# Band gap and net spin moment per atom of single layers that contain chlorine

Calculated values of the band gap and net spin moment per atom for 10 single layers that contain chlorine are collected in the table. The calculations used PBE in FLEUR. Before these calculations, the structures had been relaxed with another method, PBEsol.

| crystal | band gap (eV) | net moment per atom (μB) |
|---|---|---|
| FeBrCl | 0.00 | 1.33 |
| Fe2BiCl | 0.00 | 1.27 |
| VCl3 | 0.00 | 0.50 |
| Fe2AsCl | 0.00 | 1.17 |
| FeCl2 | 0.00 | 1.33 |
| CoBrCl | 0.22 | 1.00 |
| MnNi2Cl6 | 0.69 | 1.00 |
| NiBrCl | 0.85 | 0.67 |
| NiCl2 | 1.12 | 0.67 |
| CdNi2Cl6 | 1.32 | 0.44 |

For the 4 crystals that contain iron, the net spin moment per atom averages 1.27 μB. The other crystals average 0.71 μB. On the whole, the band gap is smaller where the net spin moment per atom is larger. The tendency does not hold for MnNi2Cl6 and VCl3: MnNi2Cl6 has the larger net spin moment per atom, 1.00 μB against 0.50 μB, but a larger band gap, 0.69 eV against 0.00 eV.